This table summarises the Debye temperature and density of 9 crystals of space group Cmmm. The values are not measured but were calculated with MACE-MPA-0 in MACE.

```
crystal,elastic Debye temperature (K),density (g/cm³)
LaNi2Pd3,295,9.200
Fe7NiPt8,330,14.890
NbW,341,13.510
Al4Ni3Pt,374,7.843
Ga3Ru5,376,10.514
TiIrO4,460,7.588
TiNbAl2,462,4.908
Ni5Si3,478,7.136
ZrSiO4,745,4.809
```

Of the crystals listed, ZrSiO4 has the highest Debye temperature, at 745 K, and LaNi2Pd3 the lowest Debye temperature, at 295 K. The density and the Debye temperature move in opposite directions in most cases, though not in every pair of crystals. One departure concerns NbW and LaNi2Pd3. With a density of 13.510 g/cm³, NbW exceeds LaNi2Pd3 (9.200 g/cm³), while its Debye temperature, at 341 K, is higher than that of LaNi2Pd3, at 295 K.